For this table we took 11 crystals that contain silver and ran PBEsol calculations in GPAW to get their volume per atom and density. The mean atomic mass was simply worked out from each formula and was not part of the calculated results.

| crystal | volume per atom (Å³) | mean atomic mass (u) | density (g/cm³) |
|---|---|---|---|
| AgAu7 (Pmmm) | 17.192 | 185.8 | 17.9 |
| AgAu2N (P4/mmm) | 19.290 | 129.0 | 11.1 |
| CuAgSn2 (Pnnm) | 20.411 | 102.2 | 8.3 |
| CuAgRu2 (P2/m) | 13.731 | 93.4 | 11.3 |
| Al2CuAgSe4 (I-4) | 22.724 | 67.7 | 4.9 |
| Ga2Ag2SeS3 (C2) | 21.968 | 66.3 | 5.0 |
| CuAgAs2S2 (Pmn2_1) | 20.763 | 64.2 | 5.1 |
| Ag4TeO5 (P-1) | 13.832 | 63.9 | 7.7 |
| AgO (I4_1/a) | 13.254 | 61.9 | 7.8 |
| InAgB2C2 (P-3m1) | 10.959 | 44.7 | 6.8 |
| Al6Ag (R-3) | 16.370 | 38.5 | 3.9 |

We saw mean atomic mass follow density in the main, so that a higher density usually went with a higher mean atomic mass. One exception was AgO against Al2CuAgSe4. AgO had the higher density (7.8 g/cm³ against 4.9 g/cm³), yet its mean atomic mass was lower, 61.9 u against 67.7 u. The atoms of Al2CuAgSe4 were heavier than those of AgO, yet Al2CuAgSe4 came out less dense. That was because each atom occupied more volume, 22.724 Å³ compared with 13.254 Å³. We saw the same thing again with Ag4TeO5 and Ga2Ag2SeS3. Of the two, Ag4TeO5 had the higher density (7.7 g/cm³ versus 5.0 g/cm³), and still it had the lower mean atomic mass, 63.9 u versus 66.3 u. We saw that Ga2Ag2SeS3 was less dense than Ag4TeO5 despite its heavier atoms. They simply took up more room, at 21.968 Å³ per atom versus 13.832 Å³. Of all the crystals, AgAu7 had the highest density, 17.9 g/cm³, and Al6Ag had the lowest density, 3.9 g/cm³.